### Band gap, electron affinity and ionisation energy of films that contain oxygen

Using GPAW 26.7.0 at the HSE06@PBE level, we have calculated the band gap, electron affinity and ionisation energy of 13 films that contain oxygen, and the table below sets them side by side. Before these calculations were made, the crystal structures had been relaxed with a different method, PBEsol.

<table>
<tr><th>crystal</th><th>crystal structure</th><th>film</th><th>band gap (eV)</th><th>electron affinity (eV)</th><th>ionisation energy (eV)</th></tr>
<tr><td>GaNO4(100)</td><td>I-4</td><td>6.8 Å</td><td>4.5</td><td>4.04</td><td>8.55</td></tr>
<tr><td>Li2TaNbO6(11-20)</td><td>R-3</td><td>7.7 Å</td><td>4.7</td><td>3.40</td><td>8.10</td></tr>
<tr><td>HfO2(001)</td><td>P4_2/mnm</td><td>6.4 Å</td><td>5.8</td><td>1.87</td><td>7.71</td></tr>
<tr><td>YAlO3(11-20)</td><td>R-3c</td><td>5.3 Å</td><td>5.7</td><td>1.97</td><td>7.62</td></tr>
<tr><td>Si7Se2O12(0001)</td><td>–</td><td>13 Å, Se at the surface</td><td>3.6</td><td>3.55</td><td>7.17</td></tr>
<tr><td>MgCd2O3(11-20)</td><td>P3m1</td><td>5.1 Å</td><td>2.5</td><td>4.20</td><td>6.75</td></tr>
<tr><td>ZrSiO4(100)</td><td>I-4m2</td><td>9.3 Å</td><td>4.4</td><td>2.22</td><td>6.64</td></tr>
<tr><td>TeO2(010)</td><td>P2_12_12_1</td><td>9.9 Å</td><td>4.1</td><td>2.35</td><td>6.49</td></tr>
<tr><td>InAgO2(11-20)</td><td>R-3m</td><td>9.9 Å</td><td>1.6</td><td>4.51</td><td>6.09</td></tr>
<tr><td>Al5InO9(0001)</td><td>–</td><td>13 Å, In at the surface</td><td>3.6</td><td>2.14</td><td>5.75</td></tr>
<tr><td>MgSnO2(010)</td><td>P2_1/m</td><td>7.0 Å</td><td>2.7</td><td>2.60</td><td>5.33</td></tr>
<tr><td>Y2O3(0001)</td><td>R-3c</td><td>5.0 Å</td><td>3.5</td><td>1.07</td><td>4.55</td></tr>
<tr><td>NbNO(010)</td><td>P2_1/c</td><td>7.5 Å</td><td>1.9</td><td>1.91</td><td>3.84</td></tr>
</table>

Of the crystals in the table, GaNO4(100) has the highest ionisation energy, 8.55 eV, and NbNO(010) the lowest, 3.84 eV. On the whole, crystals with a higher ionisation energy also tend to have a larger band gap, although the trend is not without exceptions. Looking closely, MgCd2O3(11-20) and Al5InO9(0001) do not fit the pattern. The ionisation energy is 6.75 eV for MgCd2O3(11-20) and 5.75 eV for Al5InO9(0001), while the band gap is 2.5 eV for MgCd2O3(11-20) and 3.6 eV for Al5InO9(0001), so the band gap of MgCd2O3(11-20) is smaller.